The table below lists the maximum atomic spin moment, work function, density of states near the Fermi level and surface energy of 7 films with (110) faces that contain boron, calculated with PBEsol in GPAW.

```
crystal,crystal structure,film,max. spin moment of an atom (μB),work function (eV),DOS within 0.2 eV of the Fermi level (states/eV per atom),surface energy (J/m²)
CoNi3B2(110),Fmm2,3.6 Å,1.123,4.8,0.908,2.716
FeNiB(110),Fmmm,7.1 Å,2.697,4.6,0.839,2.755
FeNi3B2(110),Fmm2,5.4 Å,2.443,4.7,0.896,2.792
FeCo2NiB2(110),Fmm2,7.2 Å,2.547,4.7,0.909,2.827
Fe3NiB2(110),Fmm2,5.4 Å,2.634,4.5,0.762,2.920
CoNiB(110),Fmmm,5.3 Å,1.049,4.9,1.047,2.974
FeCoB(110),Fmmm,7.1 Å,2.648,4.6,0.756,2.995
```

In most cases, a crystal with a larger work function has a smaller maximum atomic spin moment, though this should be read as a tendency rather than a strict rule. FeNiB(110) is one case that doesn't fit. Its work function of 4.6 eV is larger than the 4.5 eV of Fe3NiB2(110). Its maximum atomic spin moment of 2.697 μB is larger than the 2.634 μB of Fe3NiB2(110). The work function is largest for CoNiB(110), where it reaches 4.9 eV, and smallest for Fe3NiB2(110), where it comes to 4.5 eV. The 4 crystals that contain cobalt have a mean work function of 4.8 eV, while the remaining ones average 4.6 eV.